Here we look at 7 sheets that contain cadmium. Their ionisation energy, band gap and electron affinity, given in the table, come from calculations with r2SCAN+rVV10 carried out in VASP. We start from structures that had already been relaxed with PBE+D3(BJ).

| crystal | form | ionisation energy (eV) | band gap (eV) | electron affinity (eV) |
|---|---|---|---|---|
| MgCdCl4 | single layer | 8.3 | 4.898 | 3.396 |
| CdCl2 | single layer | 8.4 | 4.613 | 3.756 |
| CdF2 | turned 180°, F over F | 9.2 | 4.219 | 5.028 |
| CdI2 | 4 layers | 6.6 | 2.584 | 3.987 |
| CdHgBr4 | 2 layers | 7.3 | 2.429 | 4.898 |
| CdGeI4 | 3 layers | 6.1 | 2.179 | 3.873 |
| Sc2CdSe4 | single layer | 5.7 | 1.568 | 4.104 |

As a rule, though not without exceptions, a larger band gap goes together with a higher ionisation energy in this table. One exception is MgCdCl4 compared with CdF2. Its band gap of 4.898 eV exceeds the 4.219 eV of CdF2, while its ionisation energy of 8.3 eV is lower than the 9.2 eV of CdF2. Of all the crystals in the table, CdF2 has the highest ionisation energy, 9.2 eV, and Sc2CdSe4 the lowest, 5.7 eV.